For 8 crystals of three elements, we calculated the formation energy and density with LDA in VASP, and the results are listed in the table. One column is not a result of the calculations at all: the mean atomic mass is given by the formula.

<table>
<tr><th>crystal</th><th>mean atomic mass (u)</th><th>formation energy (eV/atom)</th><th>density (g/cm³)</th></tr>
<tr><td>YInN2 (I4_1/amd)</td><td>58</td><td>-1.0544</td><td>7.28</td></tr>
<tr><td>Al2BiAs (P3m1)</td><td>84</td><td>-0.1261</td><td>5.27</td></tr>
<tr><td>WSiGe (I4mm)</td><td>95</td><td>-0.2124</td><td>11.29</td></tr>
<tr><td>AuPdSb (P4/nmm)</td><td>142</td><td>-0.0921</td><td>11.70</td></tr>
<tr><td>CeMg2Cu9 (P6_3/mmc)</td><td>63</td><td>-0.1275</td><td>7.68</td></tr>
<tr><td>CoPd6Si (P4/mmm)</td><td>91</td><td>-0.1729</td><td>11.15</td></tr>
<tr><td>NbWS4 (P-6m2)</td><td>67</td><td>-1.1159</td><td>6.33</td></tr>
<tr><td>TiTaAl4 (P2/m)</td><td>56</td><td>-0.3589</td><td>6.08</td></tr>
</table>

On the whole, mean atomic mass and density move in the same direction here. Crystals with a higher mean atomic mass mostly show a higher density. A counterexample is Al2BiAs, which has a higher mean atomic mass than YInN2 (84 u against 58 u) and still a density that is lower (5.27 g/cm³ against 7.28 g/cm³). Why is Al2BiAs less dense than YInN2 when its atoms are heavier? Its atoms occupy more space (26.622 Å³ against 13.208 Å³ per atom). With density given by mean atomic mass over volume per atom, this difference in volume decides the comparison.